Below are 9 crystals of two elements. The elastic constant C12 and minimum direct gap in the table come from vdW-DF-cx calculations run in SIESTA 5.4.2.

<table>
<tr><th>crystal</th><th>structure</th><th>C12 (GPa)</th><th>minimum direct gap (eV)</th></tr>
<tr><td>PbTe</td><td>rock salt</td><td>5</td><td>0.818</td></tr>
<tr><td>PbS</td><td>rock salt</td><td>12</td><td>0.434</td></tr>
<tr><td>GeTe</td><td>R3m</td><td>22</td><td>0.689</td></tr>
<tr><td>HfSe2</td><td>CdI2 type</td><td>25</td><td>1.346</td></tr>
<tr><td>TiO2</td><td>fluorite</td><td>85</td><td>1.846</td></tr>
<tr><td>Si3N4</td><td>Fd-3m</td><td>174</td><td>3.264</td></tr>
<tr><td>Hf3N4</td><td>Fd-3m</td><td>186</td><td>0.992</td></tr>
<tr><td>TiO2</td><td>rutile</td><td>216</td><td>1.833</td></tr>
<tr><td>HfO2</td><td>P4_2/nmc</td><td>242</td><td>4.675</td></tr>
</table>

There is a tendency for the minimum direct gap to be larger where the elastic constant C12 is higher. Compare Hf3N4 with TiO2 (fluorite): at 186 GPa against 85 GPa, the elastic constant C12 of Hf3N4 is higher, while its minimum direct gap of 0.992 eV is smaller than the 1.846 eV of TiO2 (fluorite). PbS sits at the low end with a minimum direct gap of 0.434 eV, and HfO2 at the high end with 4.675 eV.